Ionisation energy and electron affinity of films that contain arsenic

The table below lists the ionisation energy and electron affinity of 12 films that contain arsenic, calculated with HSE06@PBE in GPAW. The geometries are taken from an earlier relaxation carried out with PBE.

```
crystal,crystal structure,film,ionisation energy (eV),electron affinity (eV)
Al2AsP(11-20),P3m1,6.0 Å,6.0,4.204
AlGa2SbAs2(010),Cm,8.4 Å,5.3,3.700
AlGa2Sb2As(100),Imm2,8.6 Å,5.0,3.951
AlGa5As6(010),Cm,12.2 Å,5.3,3.775
BaGa2As2(010),P2_1/c,20.2 Å,4.5,3.383
LiBeAs(100),P4/nmm,5.6 Å,4.6,3.491
Al2Ga3As5(100),Imm2,8.1 Å,5.5,3.761
Na2LiGaAs2(110),Cmce,9.2 Å,4.4,3.131
CdSiAs2(110),I-42d,4.2 Å,5.7,4.104
Al2Ga2AsP3(010),Cm,5.9 Å,6.1,4.298
In5AsP4(100),Imm2,6.4 Å,5.5,4.321
BiAsO4(001),I4_1/a,11.9 Å,8.3,4.542
```

- The electron affinity ranges from 3.131 eV for Na2LiGaAs2(110) to 4.542 eV for BiAsO4(001).
- As a rule, though with exceptions, a crystal whose ionisation energy is higher also has a larger electron affinity.
- Compare Al2AsP(11-20) with In5AsP4(100). The former has the higher ionisation energy, 6.0 eV against 5.5 eV, but its electron affinity is smaller, 4.204 eV against 4.321 eV.
- Taking only the 3 crystals that contain phosphorus, the electron affinity averages 4.274 eV, whereas the others average 3.760 eV.